**Density of states near the Fermi level and work function for a set of films that contain aluminium**

Values of density of states near the Fermi level and work function for 13 films that contain aluminium are given below. They were calculated with GPAW 26.7.0 at the rSCAN level. Relaxation of the structures was done earlier with PBEsol, not with the method used here.

| crystal | crystal structure | film | DOS within 0.2 eV of the Fermi level (states/eV per atom) | work function (eV) |
|---|---|---|---|---|
| AlWN2(11-20) | P3m1 | 7.4 Å | 0.14 | 3.64 |
| AlB2(11-20) | P6/mmm | 7.5 Å | 0.16 | 4.98 |
| Li7Al6Cd2(10-11) | – | 11 Å, Cd at the surface | 0.22 | 4.21 |
| Al3Pt2(10-10) | P-3m1 | 7.3 Å | 0.24 | 4.69 |
| Al3Rh(111) | Cu3Au type | 17.7 Å | 0.25 | 4.40 |
| Li3Al2(10-11) | – | 11 Å, Li at the surface | 0.28 | 3.39 |
| Al3Cu(10-10) | P-3m1 | 9.7 Å | 0.30 | 4.15 |
| Al3Ga2(010) | Immm | 10.3 Å | 0.43 | 4.37 |
| AlWAs(110) | I4mm | 11.6 Å | 0.50 | 4.09 |
| NbAl3(100) | – | 8 Å, Al at the surface | 0.56 | 4.46 |
| TiAl4Ni(010) | Amm2 | 5.9 Å | 0.64 | 4.34 |
| Nb2Al3W3(100) | – | 8 Å, W at the surface | 0.69 | 5.01 |
| NbAl2Ru(100) | I-4m2 | 3.9 Å | 0.90 | 4.01 |

For Nb2Al3W3(100) the work function is 5.01 eV, the largest value here. For Li3Al2(10-11) it is 3.39 eV, the smallest value. In this table the density of states near the Fermi level and the work function show no clear relation.